**Computed values of density of states near the Fermi level, surface energy and work function in films with (111) faces**

This table covers 10 films with (111) faces. For each crystal it gives density of states near the Fermi level, surface energy and work function. The values come from PBE calculations run in GPAW.

```
crystal,crystal structure,film,DOS within 0.2 eV of the Fermi level (states/eV per atom),surface energy (J/m²),work function (eV)
Pt(111),fcc,9.2 Å,1.9,1.451,5.67
Cs2TaCl6(111),Fm-3m,18.4 Å,1.0,0.057,3.25
MgCd3(111),Cu3Au type,10.3 Å,0.4,0.413,3.93
K(111),bcc,13.6 Å,0.9,0.138,2.19
Zr(111),fcc,12.9 Å,1.5,1.499,4.22
TiH2(111),fluorite,10.2 Å,0.7,1.276,4.15
Mg2Pb(111),antifluorite,15.9 Å,0.1,0.388,3.30
CeSn3(111),Cu3Au type,10.9 Å,1.9,0.595,3.77
Al(111),fcc,14.0 Å,0.5,0.812,4.01
Cu(111),fcc,8.4 Å,0.3,1.294,4.75
```

The surface energy ranges from 0.057 J/m² for Cs2TaCl6(111) to 1.499 J/m² for Zr(111). The surface energy and the work function mostly rise together. Where the surface energy is higher, the work function is usually larger too. Compare K(111) with Cs2TaCl6(111). The surface energy is 0.138 J/m² for K(111) and 0.057 J/m² for Cs2TaCl6(111), so it is higher for K(111). The work function is 2.19 eV for K(111) and 3.25 eV for Cs2TaCl6(111), which is smaller for K(111).